The following table gives calculated ionisation energy, effective electron mass and band gap for 8 sheets that contain indium. The calculations used rev-vdW-DF2 and were carried out with VASP 6.6.1.

```
crystal            form  ionisation energy (eV)  electron mass (mₑ)  band gap (eV)
InSiTe3        2 layers                     5.3                0.28          0.555
InBr           3 layers                     4.7                0.23          1.325
GaInS3         2 layers                     6.9                0.23          1.756
AlIn2Se3   single layer                     6.2                0.20          1.851
InSe       single layer                     6.2                0.18          1.487
In2SbCl    single layer                     4.8                0.24          0.915
InS            2 layers                     6.3                0.21          1.286
GaIn3Se3S  single layer                     6.2                0.20          1.445
```

The band gap ranges from 0.555 eV for InSiTe3 to 1.851 eV for AlIn2Se3. A larger effective electron mass goes, for most of the crystals, with a smaller band gap. One case that departs from this is GaInS3, whose effective electron mass of 0.23 mₑ exceeds the 0.20 mₑ of GaIn3Se3S, while its band gap of 1.756 eV is larger than the 1.445 eV of GaIn3Se3S. Separating the 3 crystals that contain selenium from the others gives mean values of the band gap of 1.594 eV and 1.167 eV, respectively.